The following mean nearest-neighbour distance, electron affinity and layer spacing values were obtained from VASP 6.6.1 calculations with r2SCAN+D4. The set comprised 6 sheets that contain antimony.

```
crystal,mean nearest-neighbour distance (Å),electron affinity (eV),layer spacing (Å)
BiSbTe3,3.06,4.39,10.51
Sb2Te2Se,2.98,4.32,10.20
Bi2Sb2Te3Se3,2.90,4.61,10.11
Sb2TeSe2,2.87,4.64,9.91
Sb2Se3,2.83,4.86,9.73
Sb2S3,2.70,5.05,9.36
```

Sorted by layer spacing, the crystals fell in exactly the same order as sorted by mean nearest-neighbour distance, without exception. BiSbTe3 came out with the largest mean nearest-neighbour distance, 3.06 Å. At the other end, Sb2S3 gave 2.70 Å.